Here we collect 14 elemental crystals and list their volume per atom and density. All values were calculated with BLYP, using the unnamed code.

```
crystal        volume per atom (Å³)  density (g/cm³)
Ir (P6_3/mmc)                 15.29            20.87
Au (P6/mmm)                   19.87            16.46
Ge (P4_32_12)                 23.62             5.11
Os (P6/mmm)                   15.35            20.58
Mo (bcc)                      16.40             9.71
Zr (hcp)                      24.17             6.27
Cs (fcc)                     119.52             1.85
Sc (bcc)                      25.24             2.96
Y (P6/mmm)                    33.42             4.42
Rb (C2/c)                     99.31             1.43
Zr (P6/mmm)                   23.93             6.33
Ti (hcp)                      17.82             4.46
As (P6/mmm)                   21.23             5.86
Fe (P6/mmm)                   10.85             8.54
```

If we sort the table by volume per atom, Cs comes out on top with 119.52 Å³ and Fe at the bottom with 10.85 Å³. In most cases, going to a crystal with a higher density brings a smaller volume per atom.

The tendency does not hold everywhere. Take Zr (P6/mmm) and Ti: Zr (P6/mmm) has the higher density, 6.33 g/cm³ against 4.46 g/cm³, but its volume per atom of 23.93 Å³ is larger than the 17.82 Å³ of Ti. Why is Zr (P6/mmm) denser than Ti when its volume per atom is larger? Its atoms are heavier on average (91.22 u against 47.87 u). With density given by mean atomic mass over volume per atom, this difference in mass decides the comparison. Look also at Au and Fe. The density is higher for Au, with 16.46 g/cm³ against 8.54 g/cm³ for Fe. The volume per atom of Au, however, is larger: 19.87 Å³ for Au against 10.85 Å³ for Fe. The comparison of Au and Fe shows that volume alone does not set the density. Au has the larger volume per atom, yet its mean atomic mass of 196.97 u exceeds the 55.84 u of Fe by enough to make Au the denser crystal. BLYP usually gives volumes slightly larger than measured, and so densities slightly too low.